# Point defects in crystals that contain vanadium compared by defect formation energy and density of states near the Fermi level

This entry collects calculated values of the defect formation energy and density of states near the Fermi level for 18 point defects in crystals that contain vanadium. All calculations were carried out in the unnamed plane-wave code at the PBEsol level.

```
crystal    crystal structure                                                                  defect  defect formation energy (eV)  DOS within 0.4 eV of the Fermi level (states/eV per atom)
Sr2VO4                I4/mmm                                        V interstitial, cell of 36 atoms                           4.5                                                       0.30
Ta3V3B4                 P2/m                               V vacancy (6-fold site), cell of 29 atoms                           5.2                                                       0.47
V3Al2WC2                P3m1          V-on-Al antisite (next to 6 Al, 3 V and 3 W), cell of 32 atoms                           0.9                                                       0.58
Nb2VSi6                 C222         V-on-Si antisite (next to 2 Nb, 5 Si and 3 V), cell of 36 atoms                           1.6                                                       0.40
V2C                CdI2 type  V vacancy, +2.25% biaxial strain in the (0001) plane, cell of 26 atoms                           4.0                                                       0.74
VCoNiSi3                 R3m              Si-on-Co antisite (next to 7 Si and 1 V), cell of 36 atoms                           2.5                                                       0.51
Ti3VSi4                 Pmmm                                      Si-on-V antisite, cell of 32 atoms                           0.7                                                       0.62
VCrO3                    R3c                                            Cr vacancy, cell of 39 atoms                           1.4                                                       0.40
NbV3O8                  Cmmm                               O vacancy (site 2 of 3), cell of 23 atoms                           4.8                                                       0.48
VW4Si7Ge3                 Cm                              Si vacancy (site 3 of 7), cell of 29 atoms                           2.7                                                       0.39
Nb4VSe8             P6_3/mmc                        V-on-Nb antisite (site 2 of 2), cell of 26 atoms                           0.7                                                       0.43
VIr3              Cu3Au type                                        H interstitial, cell of 33 atoms                           0.4                                                       0.66
V5Ga2C3                 R-3m                               V vacancy (site 3 of 3), cell of 39 atoms                           3.2                                                       0.47
VMnO4                   Cmmm                                            Mn vacancy, cell of 23 atoms                           4.7                                                       0.22
VWS4                       –                                      V vacancy, sheet, cell of 35 atoms                           6.5                                                       0.47
TaV4Mo                 F-43m                                     Mo-on-Ta antisite, cell of 24 atoms                           0.5                                                       0.67
Ta3Nb4VN8                 Cm                        V-on-Nb antisite (site 4 of 4), cell of 32 atoms                           0.3                                                       0.13
TaVC2                 P4/mmm                      C vacancy (next to 4 Ta and 2 V), cell of 31 atoms                           0.5                                                       0.53
```

- Among the crystals listed, the V vacancy in V2C has the highest density of states near the Fermi level, at 0.74 states/eV per atom, and the V-on-Nb antisite in Ta3Nb4VN8 the lowest, at 0.13 states/eV per atom.
- The values of the density of states near the Fermi level and of the defect formation energy appear largely unrelated in the present selection.
- A mean density of states near the Fermi level of 0.35 states/eV per atom is found for the 4 entries that contain oxygen, compared with 0.51 states/eV per atom for the rest of the table.

Only neutral defects are treated, and the energies assume that atoms are exchanged with the pure elements.